**Maximum atomic spin moment and gap between filled and empty levels for a set of point defects in crystals that contain oxygen**

Listed below are the calculated maximum atomic spin moment and gap between filled and empty levels of 12 point defects in crystals that contain oxygen. The calculations were done with r2SCAN+rVV10 in VASP. Before these calculations, the structures were relaxed with a different method, PBEsol.

\begin{tabular}{lrrrr}
\hline
crystal & crystal structure & defect & max. spin moment of an atom (μB) & gap between filled and empty levels (eV) \\
\hline
Mn3O4 & I4\_1/amd & Fe-doped, cell of 28 atoms & 4.3 & 0.000 \\
MnNiO3 & R-3 & O vacancy, cell of 39 atoms & 3.4 & 0.214 \\
Cr2O3 & R-3c & H interstitial, cell of 41 atoms & 3.3 & 0.331 \\
Al2CoO4 & spinel & Co vacancy, cell of 27 atoms & 3.0 & 0.000 \\
LiTaO3 & Cmcm & Mo-doped, cell of 30 atoms & 0.8 & 1.802 \\
HfTiO4 & P2\_1 & Hf vacancy, cell of 23 atoms & 0.7 & 0.000 \\
GeSnO4 & Cmmm & Sn vacancy, cell of 23 atoms & 0.7 & 0.000 \\
GeO2 & P4\_2/mnm & P-doped, cell of 24 atoms & 0.4 & 0.707 \\
TiSiO4 & P321 & B-doped, cell of 36 atoms & 0.3 & 0.000 \\
CaSiO3 & P-1 & In-doped, cell of 30 atoms & 0.2 & 0.000 \\
AlGaO3 & – & Hg-doped, sheet, cell of 35 atoms & 0.1 & 0.018 \\
ZrHf2SnO8 & Pmmm & O vacancy (next to 2 Hf and 1 Zr), cell of 23 atoms & 0.0 & 0.000 \\
\hline
\end{tabular}

The gap between filled and empty levels does not follow the maximum atomic spin moment in any obvious way here. The maximum atomic spin moment is largest for Fe-doped Mn3O4 (4.3 μB) and smallest for the O vacancy in ZrHf2SnO8 (0.0 μB).